Calculated outward shift of the neighbours, maximum shift of a host atom and defect formation energy of point defects in crystals that contain titanium

In this example we look at 7 point defects in crystals that contain titanium. For each of them the table gives the outward shift of the neighbours, maximum shift of a host atom and defect formation energy, all calculated with PBEsol using VASP.

```
crystal	crystal structure	defect	mean outward shift of neighbours (Å)	max. shift of a host atom (Å)	defect formation energy (eV)
Ti3MoSi8	C222	Ti vacancy (site 2 of 2), cell of 35 atoms	-0.054	0.16	3.9
TiVO4	Cmmm	V-on-Ti antisite, cell of 24 atoms	-0.035	0.05	1.9
TiAlCo2	P4/mmm	Al vacancy, cell of 31 atoms	-0.013	0.12	2.8
Ti2TaNbRu4	R-3m	Nb-on-Ru antisite (next to 1 Nb, 3 Ta and 4 Ti), cell of 32 atoms	-0.013	0.05	-0.1
Ba3ZrTi2O9	P-3m1	Ba vacancy (site 2 of 2), cell of 29 atoms	0.026	0.16	8.8
Zr2HfTiO8	Pm	Zr vacancy (site 2 of 2), cell of 23 atoms	0.131	0.36	16.7
TiO2	P4_2/mnm	O vacancy, −1.2% biaxial strain in the (001) plane, cell of 23 atoms	0.320	0.37	0.2
```

- As a rule of thumb for this table, a larger outward shift of the neighbours mostly comes with a larger maximum shift of a host atom, even if not every pair of crystals follows it.
- An exception can be found in the Nb-on-Ru antisite in Ti2TaNbRu4 and the Ti vacancy in Ti3MoSi8. With −0.013 Å, the Nb-on-Ru antisite in Ti2TaNbRu4 has a larger outward shift of the neighbours than the Ti vacancy in Ti3MoSi8 with −0.054 Å, yet its maximum shift of a host atom (0.05 Å) is smaller than the maximum shift of a host atom of the Ti vacancy in Ti3MoSi8 (0.16 Å).
- It can also help to split the table into groups. The 4 crystals that contain oxygen have a mean maximum shift of a host atom of 0.23 Å, while the rest have a mean of 0.11 Å.

In this example the defects carry no charge, and their energies are for atoms exchanged with the pure elements.